Below are the maximum shift of a host atom and outward shift of the neighbours of 11 point defects in crystals that contain gallium. All values come from r2SCAN calculations run in VASP 6.6.1.

| crystal | crystal structure | defect | max. shift of a host atom (Å) | mean outward shift of neighbours (Å) |
|---|---|---|---|---|
| Al2GaAs2P | P3m1 | P-on-Ga antisite, cell of 24 atoms | 0.082 | 0.060 |
| Ga7Te10 | R32 | Te vacancy (site 2 of 5), cell of 33 atoms | 0.558 | −0.281 |
| Ga5BP6 | P3m1 | Ga-on-P antisite (site 3 of 6), cell of 36 atoms | 0.084 | 0.049 |
| Ga2BiSe4 | P4/nnc | Bi vacancy, cell of 27 atoms | 1.412 | −0.394 |
| AlGaInSb2P | C222_1 | Sb-on-P antisite, cell of 24 atoms | 0.212 | 0.189 |
| Al3Ga2Sb4P | R3m | Sb vacancy (next to 1 Al and 3 Ga), cell of 29 atoms | 0.855 | −0.493 |
| ScGaN2 | Imma | N vacancy (next to 3 Ga and 3 Sc), cell of 31 atoms | 0.296 | −0.005 |
| AlGaInSb2As | Pm | As-on-Sb antisite (site 2 of 4), cell of 24 atoms | 0.146 | −0.121 |
| AlGa2P3 | Imm2 | Ga vacancy, cell of 29 atoms | 0.033 | −0.013 |
| GaBP2 | R3m | B vacancy, cell of 27 atoms | 1.826 | −0.321 |
| ScAlGa3InN6 | R3 | N vacancy (next to 3 Ga and 1 Sc), cell of 23 atoms | 0.226 | −0.091 |

- The largest and smallest values of outward shift of the neighbours are found for the Sb-on-P antisite in AlGaInSb2P (0.189 Å) and the Sb vacancy in Al3Ga2Sb4P (−0.493 Å) respectively.
- Crystals with a larger maximum shift of a host atom tend to have a smaller outward shift of the neighbours, though not without exception.
- Compare the Sb-on-P antisite in AlGaInSb2P and the Ga vacancy in AlGa2P3: the maximum shift of a host atom is 0.212 Å for the Sb-on-P antisite in AlGaInSb2P and 0.033 Å for the Ga vacancy in AlGa2P3, so the Sb-on-P antisite in AlGaInSb2P has the larger maximum shift of a host atom. Its outward shift of the neighbours is nevertheless larger, at 0.189 Å against −0.013 Å.
- The tendency also fails for the N vacancy in ScGaN2 relative to the As-on-Sb antisite in AlGaInSb2As. The maximum shift of a host atom of the N vacancy in ScGaN2 is larger (0.296 Å compared with 0.146 Å), whereas its outward shift of the neighbours is larger, with −0.005 Å compared with −0.121 Å.